The table lists 12 point defects in crystals that contain indium with their distance to the site's neighbours and change in volume per atom, all calculated with PBEsol in VASP 6.6.1.

```
crystal,crystal structure,defect,mean distance to neighbours (Å),change in volume (%)
PaInRu2,I4/mmm,"25% Sn, −0.8% biaxial strain in the (001) plane",2.838,1.27
InAuTe2,P3m1,"Zr-doped, cell of 36 atoms",2.786,-0.24
In4As3P,Pmm2,"S-doped, cell of 32 atoms",2.646,0.47
SrIn2As2,P6_3/mmc,"P-doped, cell of 30 atoms",2.637,-0.65
AlInSbP,Pmm2,"Zn-doped, cell of 32 atoms",2.496,-0.48
GaInSbP,P3m1,11.1% Si,2.489,-0.49
GaInAsP,P3m1,"Zn-doped, cell of 32 atoms",2.395,-2.27
Ga2In4As3P3,P3m1,"O-doped, cell of 36 atoms",2.251,-2.01
GaIn7N8,P3m1,4.76% Pb,2.209,0.82
ScInN2,R-3m,"Ti-doped, cell of 28 atoms",2.172,-0.89
ScAlIn2N4,Pm,12.5% O,2.137,1.01
AlIn3N4,Pm,"Si-doped, cell of 32 atoms",1.810,-0.16
```

The distance to the site's neighbours ranges from 1.810 Å for Si-doped AlIn3N4 up to 2.838 Å for PaInRu2 with 25% Sn. In this table the distance to the site's neighbours and the change in volume per atom show no clear relation.

GaIn7N8 with 4.76% Pb and Ti-doped ScInN2 have nearly the same distance to the site's neighbours, 2.209 Å and 2.172 Å, yet their changes in volume per atom clearly differ: 0.82 % and -0.89 %. Split by whether they contain nitrogen, the crystals give mean distances to the site's neighbours of 2.082 Å (the 4 that do) and 2.567 Å (the rest).